# Calculated minimum optical phonon frequency, mean nearest-neighbour distance and maximum zone-centre phonon frequency without LO shift of crystals that contain selenium

The following values of minimum optical phonon frequency, mean nearest-neighbour distance and maximum zone-centre phonon frequency without LO shift for 10 crystals that contain selenium are calculated, not measured. The calculations used SevenNet-l3i5 as implemented in SevenNet. No calculation is needed for the mean atomic mass, which is determined by the formula.

\begin{tabular}{lrrrr}
\hline
crystal & min. optical phonon at Γ (cm⁻¹) & mean atomic mass (u) & mean nearest-neighbour distance (Å) & max. phonon at Γ, no LO shift (cm⁻¹) \\
\hline
Na6Se2ClO8F (Fm-3m) & 54.81 & 26.57 & 1.99 & 829.09 \\
CsTeSeO6 (Imma) & -61.85 & 48.39 & 2.06 & 538.38 \\
Cu3SeS2 (P-6m2) & -33.04 & 55.62 & 2.26 & 347.80 \\
NaLiSe2 (P6\_3/mmc) & 23.40 & 46.97 & 2.72 & 270.06 \\
Cu2SeO (R-3m) & -216.60 & 55.52 & 2.27 & 250.48 \\
ZrHf3Se8 (P-42m) & -30.40 & 104.87 & 2.69 & 221.58 \\
Zn3Te2Se (Cmc2\_1) & 35.60 & 88.39 & 2.59 & 193.55 \\
CrGe2Se3 (Immm) & -74.06 & 72.36 & 2.69 & 171.86 \\
Cd2TeSe (R3m) & 29.37 & 107.85 & 2.74 & 164.24 \\
SnPbTeSe (R3m) & 34.96 & 133.12 & 3.10 & 122.90 \\
\hline
\end{tabular}

The mean nearest-neighbour distance ranges from 1.99 Å for Na6Se2ClO8F to 3.10 Å for SnPbTeSe. There is a broad tendency for the maximum zone-centre phonon frequency without LO shift to fall as the mean nearest-neighbour distance rises, with some exceptions. NaLiSe2 does not follow this pattern: its mean nearest-neighbour distance is larger than that of Zn3Te2Se (2.72 Å against 2.59 Å), yet its maximum zone-centre phonon frequency without LO shift is higher (270.06 cm⁻¹ against 193.55 cm⁻¹). Convention used here: a negative phonon frequency is an imaginary one. A structure with such a frequency is not stable in this form.